Calculations with PBEsol, run in VASP 6.6.1, provide the minimum direct gap, electron affinity, surface energy and ionisation energy of the 10 films with (010) faces that contain chlorine listed below.

| crystal | crystal structure | film | minimum direct gap (eV) | electron affinity (eV) | surface energy (J/m²) | ionisation energy (eV) |
|---|---|---|---|---|---|---|
| CsHClF(010) | Ima2 | 3.4 Å | 5.066 | 1.5 | 0.1 | 6.6 |
| BaCl2(010) | Pnma | 7.0 Å | 5.197 | 1.9 | 0.3 | 7.1 |
| AgBi2S3Cl(010) | P2_1/m | 4.0 Å | 1.538 | 3.9 | 0.3 | 5.4 |
| LaCN2Cl(010) | P2_1/m | 6.0 Å | 2.961 | 2.8 | 0.7 | 5.7 |
| K4NaCl5(010) | Immm | 6.2 Å | 4.917 | 1.3 | 0.1 | 6.2 |
| Na3Ag2Cl5(010) | Immm | 5.5 Å | 2.257 | 3.1 | 0.2 | 5.3 |
| BaPCl(010) | Cc | 4.7 Å | 1.164 | 2.6 | 0.2 | 3.7 |
| Zn2NCl(010) | Pna2_1 | 10.9 Å | 2.289 | 4.2 | 0.8 | 6.3 |
| In4N3Cl3(010) | Cm | 7.6 Å | 0.238 | 5.3 | 0.3 | 5.5 |
| PbCl2(010) | Pnma | 9.0 Å | 3.482 | 3.5 | 0.1 | 7.0 |

Of all the entries, BaCl2(010) shows the largest minimum direct gap (5.197 eV) and In4N3Cl3(010) the smallest (0.238 eV). A larger minimum direct gap is usually accompanied by a higher ionisation energy in this table.

Not every crystal fits. Na3Ag2Cl5(010) has a larger minimum direct gap than In4N3Cl3(010) (2.257 eV against 0.238 eV), but a lower ionisation energy (5.3 eV against 5.5 eV). Those 3 crystals in the table that contain nitrogen average 1.829 eV in minimum direct gap, while the others average 3.374 eV.